## Calculated maximum gap near the Fermi level and distance to the site's neighbours for point defects in crystals that contain tin

This section reports calculated values of the maximum gap near the Fermi level and distance to the site's neighbours for 8 point defects in crystals that contain tin. All calculations were carried out in VASP at the r2SCAN level.

```
crystal,crystal structure,defect,max. gap near the Fermi level (eV),mean distance to neighbours (Å)
BeSnAs2,I-42d,"Si-doped, cell of 32 atoms",1.02,2.41
Cu2ZnSnSe4,I-42m,"Al-doped, cell of 32 atoms",0.46,2.42
Sn4Pb2Se3S3,Pm,12.5% Sb,0.61,2.93
SiGe2Sn3N8,Pm,11.1% V,1.28,1.86
SnO2,P4_2/mnm,"B-doped, cell of 24 atoms",2.01,2.10
SiSn5C6,P31m,"B-doped, cell of 36 atoms",1.51,2.18
Ba2ZrSnO6,P4/mmm,16.7% N,2.57,2.11
Mg2SiSnO6,R3,"Sb-doped, cell of 40 atoms",2.93,2.10
```

- The maximum gap near the Fermi level and the distance to the site's neighbours show a broad tendency to run in opposite directions. Crystals with a larger maximum gap near the Fermi level mostly have a smaller distance to the site's neighbours.
- Against this tendency, Ba2ZrSnO6 with 16.7% N has a larger maximum gap near the Fermi level than SiGe2Sn3N8 with 11.1% V (2.57 eV and 1.28 eV) but a larger distance to the site's neighbours (2.11 Å and 1.86 Å).
- Averaged over the 3 crystals that contain silicon, the distance to the site's neighbours is 2.05 Å. The average for the other crystals is 2.39 Å.
- The largest distance to the site's neighbours in the table belongs to Sn4Pb2Se3S3 with 12.5% Sb (2.93 Å), whereas the smallest distance to the site's neighbours is found for SiGe2Sn3N8 with 11.1% V (1.86 Å).